Band gap, mean nearest-neighbour distance and density of crystals that contain scandium

For 6 crystals that contain scandium, we calculated the band gap, mean nearest-neighbour distance and density with LDA+U, using the unnamed code. The results are collected in the table below.

\begin{tabular}{lrrrr}
\hline
crystal & structure & band gap (eV) & mean nearest-neighbour distance (Å) & density (g/cm³) \\
\hline
ScRh3C & Pm-3m & 0.00 & 2.17 & 9.378 \\
ScIn2Cu3O6 & C2/m & 1.92 & 1.91 & 5.986 \\
ScTaVAlO8 & I-4 & 2.11 & 1.86 & 6.202 \\
Sc2TaVO8 & I-4 & 2.58 & 1.86 & 6.101 \\
Sc2InCu3O6 & C2/m & 2.62 & 1.90 & 5.392 \\
CuScO2 & R-3m & 3.38 & 1.89 & 4.766 \\
\hline
\end{tabular}

Crystals with a higher density tend to have a smaller band gap, although the trend is not strict. Compared with ScIn2Cu3O6, ScTaVAlO8 has a higher density (6.202 g/cm³ versus 5.986 g/cm³) but a band gap that is larger (2.11 eV versus 1.92 eV), contrary to the general tendency. Of all entries, ScRh3C shows the highest density and CuScO2 the lowest, at 9.378 g/cm³ and 4.766 g/cm³ respectively.